The table lists the work function and density of states near the Fermi level of 6 films with (11-20) faces, as calculated with PBEsol in VASP 6.6.1. Relaxation of the crystal structures was carried out earlier with LDA.

| crystal | crystal structure | film | work function (eV) | DOS within 0.2 eV of the Fermi level (states/eV per atom) |
|---|---|---|---|---|
| Co2Pd(11-20) | CdI2 type | 6.4 Å | 4.6 | 1.0 |
| TlPb(11-20) | – | 10 Å, Pb at the surface | 3.8 | 0.4 |
| Tl3CdPb2(11-20) | – | 10 Å, Cd at the surface | 3.9 | 0.6 |
| GeSn(11-20) | NiAs type | 9.7 Å | 4.4 | 0.5 |
| Tl3SnPb2(11-20) | – | 10 Å, Sn at the surface | 3.9 | 0.4 |
| MoP(11-20) | WC type | 8.0 Å | 4.6 | 0.9 |

Crystals with a larger work function tend to have a higher density of states near the Fermi level as well. This tendency is not followed by GeSn(11-20) and Tl3CdPb2(11-20). Although GeSn(11-20) has the larger work function (4.4 eV, compared with 3.9 eV for Tl3CdPb2(11-20)), its density of states near the Fermi level of 0.5 states/eV per atom is lower than the 0.6 states/eV per atom of Tl3CdPb2(11-20). Among the crystals, 3 contain lead. Their mean work function is 3.9 eV, against 4.5 eV for the remainder.